Table of density, formation energy and mean nearest-neighbour distance for crystals of space group R3m

Calculated values of density, formation energy and mean nearest-neighbour distance for 10 crystals of space group R3m follow. Method: PBEsol. Program: SIESTA. Unlike the other columns, the mean atomic mass comes from the formula alone.

| crystal | density (g/cm³) | formation energy (eV/atom) | mean nearest-neighbour distance (Å) | mean atomic mass (u) |
|---|---|---|---|---|
| Al7GaAu4 | 7.904 | -0.37 | 2.61 | 87.2 |
| Al2O3 | 3.693 | -3.10 | 1.87 | 20.4 |
| MgMnTe2 | 4.300 | -0.32 | 2.73 | 83.6 |
| Li3ZnSn | 4.201 | -0.32 | 2.70 | 41.0 |
| Zn4CdTe5 | 5.823 | -0.25 | 2.64 | 101.2 |
| Zn4HgSeS4 | 5.199 | -0.64 | 2.37 | 66.9 |
| GaIn3N4 | 6.632 | -0.25 | 2.09 | 58.8 |
| GaSb3As4 | 5.010 | 0.11 | 2.63 | 91.8 |
| BeGeBi2 | 7.447 | 0.34 | 2.59 | 124.9 |
| Mg2Zn3O5 | 4.548 | -2.09 | 1.97 | 32.5 |

As a rule, the formation energy is higher where the mean atomic mass is higher. Against this, Al7GaAu4 has a higher mean atomic mass than GaIn3N4 (87.2 u against 58.8 u) but a lower formation energy (-0.37 eV/atom against -0.25 eV/atom). Another exception concerns Zn4HgSeS4, whose mean atomic mass of 66.9 u is higher than the 41.0 u of Li3ZnSn, but whose formation energy of -0.64 eV/atom is lower than the -0.32 eV/atom of Li3ZnSn. The formation energy ranges from -3.10 eV/atom for Al2O3 to 0.34 eV/atom for BeGeBi2.